### Values of elastic constant C33, Debye temperature and estimated Vickers hardness for crystals of three elements

The following 9 crystals of three elements are shown with elastic constant C33, Debye temperature and estimated Vickers hardness. The calculations used r2SCAN+D3(BJ) and were run in VASP.

| crystal | structure | C33 (GPa) | elastic Debye temperature (K) | estimated Vickers hardness (GPa) |
|---|---|---|---|---|
| In2SbAs | P-4m2 | 73.12 | 219.0 | 3.68 |
| In2AsP | P-4m2 | 93.64 | 276.3 | 4.87 |
| Al2SbAs | P-4m2 | 101.69 | 344.3 | 5.76 |
| InAlSb2 | P3m1 | 106.84 | 241.5 | 4.04 |
| GaInSb2 | P3m1 | 108.51 | 224.7 | 3.90 |
| Ga2AsP | P-4m2 | 111.16 | 396.4 | 8.03 |
| Ga2SbAs | P-4m2 | 112.40 | 303.4 | 6.05 |
| GaInAs2 | P3m1 | 136.41 | 284.8 | 5.28 |
| Si2GeC | I-42d | 233.35 | 701.9 | 16.43 |

At 16.43 GPa, the estimated Vickers hardness of Si2GeC is the highest here. The estimated Vickers hardness of In2SbAs, 3.68 GPa, is the lowest. In general, the higher the estimated Vickers hardness, the higher the Debye temperature. This does not hold for Ga2SbAs and Al2SbAs. Ga2SbAs has the higher estimated Vickers hardness of the two, 6.05 GPa against 5.76 GPa. Its Debye temperature of 303.4 K is lower than the 344.3 K of Al2SbAs. The estimated Vickers hardness shows no steady trend along Al2SbAs 5.76 GPa, Ga2SbAs 6.05 GPa, In2SbAs 3.68 GPa, where one element moves down its group.